In the table that follows, each of 10 crystals that contain thorium is listed with its elastic constant C13, density of states near the Fermi level and Young's modulus, as calculated in the unnamed plane-wave code with PBEsol.

| crystal | structure | C13 (GPa) | DOS within 0.2 eV of the Fermi level (states/eV per atom) | Young's modulus (GPa) |
|---|---|---|---|---|
| Th2Pd | I4/mcm | 65 | 1.11 | 66.2 |
| ThZn2 | P6/mmm | 70 | 1.00 | 103.4 |
| ThSi2 | I4_1/amd | 88 | 0.72 | 139.0 |
| Th3Pb2 | P4/mbm | 59 | 0.95 | 99.6 |
| ThV2H2 | P6/mmm | 107 | 0.90 | 93.3 |
| Th2Sn | I4/mcm | 59 | 0.82 | 97.5 |
| ThCo2H2 | P6/mmm | 109 | 0.66 | 108.7 |
| ThHg2 | P6_3/mmc | 62 | 0.52 | 100.5 |
| ThAl2Au2 | P4/nmm | 109 | 0.40 | 135.2 |
| Th2Cu | I4/mcm | 58 | 1.11 | 88.9 |

There is a general tendency for the Young's modulus to be lower in crystals whose density of states near the Fermi level is higher, even if not every pair follows it. One exception is ThZn2 compared with Th2Sn. Its density of states near the Fermi level of 1.00 states/eV per atom exceeds the 0.82 states/eV per atom of Th2Sn, while its Young's modulus of 103.4 GPa is higher than the 97.5 GPa of Th2Sn.